This table collects PBEsol results for the surface energy, ionisation energy, minimum direct gap and electron affinity of 12 films that contain oxygen. I performed the calculations with SIESTA.

| crystal | crystal structure | film | surface energy (J/m²) | ionisation energy (eV) | minimum direct gap (eV) | electron affinity (eV) |
|---|---|---|---|---|---|---|
| MgO(10-10) | wurtzite | 17.2 Å | 1.53 | 5.198 | 3.008 | 2.341 |
| MgZn3O4(11-20) | R3m | 6.5 Å | 1.33 | 5.780 | 1.898 | 3.882 |
| HfO2(100) | P4_2/nmc | 10.7 Å | 1.33 | 5.660 | 3.762 | 1.939 |
| Na2TaNbO6(11-20) | R-3 | 8.2 Å | 1.27 | 6.274 | 2.429 | 3.845 |
| SnO2(100) | rutile | 9.5 Å | 1.25 | 7.867 | 1.474 | 6.393 |
| GaAgO2(110) | I-42d | 5.4 Å | 1.15 | 5.918 | 1.126 | 4.946 |
| GaInO3(10-10) | P6_3/mmc | 11.4 Å | 1.11 | 6.005 | 0.999 | 5.134 |
| InAgO2(11-20) | R-3m | 6.6 Å | 1.03 | 5.175 | 0.600 | 4.576 |
| YNbO4(001) | P2/c | 5.3 Å | 1.02 | 7.127 | 4.041 | 3.087 |
| ZnCdO2(11-20) | P3m1 | 13.5 Å | 0.89 | 5.501 | 0.599 | 4.902 |
| TiO2(001) | C2/m | 6.3 Å | 0.65 | 6.765 | 2.761 | 4.239 |
| YAlO3(11-20) | P3m1 | 5.0 Å | 0.63 | 5.989 | 3.634 | 2.422 |

Crystals with a larger electron affinity tend to have a smaller minimum direct gap. Compare SnO2(100) and InAgO2(11-20). The electron affinity of SnO2(100) is larger (6.393 eV against 4.576 eV), but its minimum direct gap is larger (1.474 eV against 0.600 eV), contrary to the tendency.

The tendency fails as well for GaInO3(10-10) against ZnCdO2(11-20): the electron affinity is larger for GaInO3(10-10) (5.134 eV vs. 4.902 eV), but the minimum direct gap of GaInO3(10-10) is larger (0.999 eV vs. 0.599 eV). I find the largest minimum direct gap for YNbO4(001) and the smallest for ZnCdO2(11-20), at 4.041 eV and 0.599 eV respectively.